This table gives calculated values of the substitution energy and distance to the site's neighbours for 10 point defects in crystals that contain arsenic, with every calculation done in VASP at the r2SCAN level.

```json
[
  {"crystal": "Sr4As2O", "crystal structure": "I4/mmm", "defect": "Te-doped, cell of 35 atoms", "substitution energy (eV)": 0.19, "mean distance to neighbours (Å)": 3.49},
  {"crystal": "Ca2AsCl", "crystal structure": "P3m1", "defect": "S-doped, cell of 36 atoms", "substitution energy (eV)": 1.64, "mean distance to neighbours (Å)": 2.77},
  {"crystal": "AlGa2As3", "crystal structure": "P3m1", "defect": "Pb-doped, cell of 24 atoms", "substitution energy (eV)": 1.98, "mean distance to neighbours (Å)": 2.72},
  {"crystal": "Ag3AsSe4", "crystal structure": "I-42m", "defect": "Hg-doped, cell of 32 atoms", "substitution energy (eV)": 0.21, "mean distance to neighbours (Å)": 2.69},
  {"crystal": "AlIn2SbAs2", "crystal structure": "P3m1", "defect": "Ge-doped, cell of 24 atoms", "substitution energy (eV)": 1.48, "mean distance to neighbours (Å)": 2.67},
  {"crystal": "Fe2As", "crystal structure": "P4/nmm", "defect": "Pt-doped, cell of 24 atoms", "substitution energy (eV)": -0.11, "mean distance to neighbours (Å)": 2.66},
  {"crystal": "Al5As2P3", "crystal structure": "R3m", "defect": "Sb-doped, cell of 30 atoms", "substitution energy (eV)": 1.20, "mean distance to neighbours (Å)": 2.59},
  {"crystal": "TaNb3As2P2", "crystal structure": "Cm", "defect": "W-doped, cell of 24 atoms", "substitution energy (eV)": 1.50, "mean distance to neighbours (Å)": 2.54},
  {"crystal": "Ga2SbAs", "crystal structure": "P3m1", "defect": "Ge-doped, cell of 36 atoms", "substitution energy (eV)": 0.46, "mean distance to neighbours (Å)": 2.43},
  {"crystal": "Al6Sb3As2P", "crystal structure": "P3m1", "defect": "Si-doped, cell of 48 atoms", "substitution energy (eV)": 0.88, "mean distance to neighbours (Å)": 2.42}
]
```

At 3.49 Å, the distance to the site's neighbours of Te-doped Sr4As2O is the largest in the table, whereas Si-doped Al6Sb3As2P has the smallest distance to the site's neighbours, with 2.42 Å. Comparing the substitution energy with the distance to the site's neighbours, no clear relation between the two can be seen for these crystals. The 3 crystals that contain antimony have a mean distance to the site's neighbours of 2.51 Å, compared with 2.78 Å for the rest.

Here the defects are neutral, with energies calculated for the exchange of atoms with the pure elements.